# Calculated band gap, mean nearest-neighbour distance and ionisation energy of films that contain gold

The band gap, mean nearest-neighbour distance and ionisation energy below were calculated for 11 films that contain gold with PBE, using VASP.

| crystal | crystal structure | film | band gap (eV) | mean nearest-neighbour distance (Å) | ionisation energy (eV) |
|---|---|---|---|---|---|
| InAuTeSe(11-20) | R3m | 4.5 Å | 1.9 | 2.61 | 5.60 |
| GaAuTeS(11-20) | R3m | 4.3 Å | 1.8 | 2.39 | 5.54 |
| CsRbAu2Se2(010) | Amm2 | 14.3 Å | 1.6 | 2.82 | 4.10 |
| Cs3RbK2Au6Se6(010) | – | 11 Å, K at the surface | 1.5 | 2.80 | 4.09 |
| Cs3RbNa2Au6Se6(010) | – | 11 Å, Na at the surface | 1.4 | 2.76 | 4.25 |
| InAuAsCl(100) | Pmn2_1 | 4.1 Å | 1.1 | 2.52 | 5.66 |
| Cs3RbAg2Au6Se6(010) | – | 11 Å, Ag at the surface | 1.0 | 2.69 | 4.57 |
| AlAuO2(11-20) | P6_3/mmc | 4.4 Å | 0.9 | 1.88 | 4.97 |
| CsNaAu2(110) | P4/mmm | 5.6 Å | 0.4 | 3.15 | 3.15 |
| GaAuAsP(11-20) | R3m | 5.8 Å | 0.3 | 2.40 | 5.00 |
| InAuSb2(11-20) | R3m | 6.8 Å | 0.2 | 2.72 | 4.23 |

The ionisation energy is mostly lower where the mean nearest-neighbour distance is larger. Compare InAuTeSe(11-20) with AlAuO2(11-20). With 2.61 Å, InAuTeSe(11-20) has the larger mean nearest-neighbour distance (against 1.88 Å), yet its ionisation energy of 5.60 eV is higher than the 4.97 eV of AlAuO2(11-20). InAuAsCl(100) likewise runs against the trend. Its mean nearest-neighbour distance of 2.52 Å is larger than the 2.39 Å of GaAuTeS(11-20), while its ionisation energy of 5.66 eV is higher than the 5.54 eV of GaAuTeS(11-20).